## The densities of states near the Fermi level of crystals that contain titanium

The unnamed code was used to compute the densities of states near the Fermi level of 10 crystals that contain titanium with r2SCAN+SOC. The table collects the results. The atom positions and cell shapes come from an earlier relaxation with PBEsol. Unlike the other values, the mean atomic mass is fixed by the formula alone.

```
crystal             mean atomic mass (u)  DOS within 0.2 eV of the Fermi level (states/eV per atom)
Ti2NbCN2 (I4mm)                    38.11                                                       0.30
HfTi3N4 (Pm-3m)                    47.26                                                       0.42
TiTaAl6 (C2/m)                     48.84                                                       0.29
Ti3TaSi3Ge (Pm)                    60.18                                                       0.54
ZrHf2TiN4 (I4/mmm)                 69.01                                                       0.35
Hf2TiVSi4 (Pm)                     71.02                                                       0.44
Hf2TiNbSi4 (Pm)                    76.26                                                       0.39
TiRu2Mo (P4/mmm)                   86.49                                                       0.69
TiTaRu2 (P4/mmm)                  107.74                                                       0.70
TiW (Cmmm)                        115.85                                                       1.25
```

TiW has the highest density of states near the Fermi level in the table, at 1.25 states/eV per atom. TiTaAl6 has the lowest, at 0.29 states/eV per atom. Sort the crystals by density of states near the Fermi level, and the mean atomic mass mostly climbs along with it. The tendency does not hold for Ti3TaSi3Ge and Hf2TiNbSi4. With 0.54 states/eV per atom against 0.39 states/eV per atom, Ti3TaSi3Ge has the higher density of states near the Fermi level, but with 60.18 u against 76.26 u, its mean atomic mass is lower.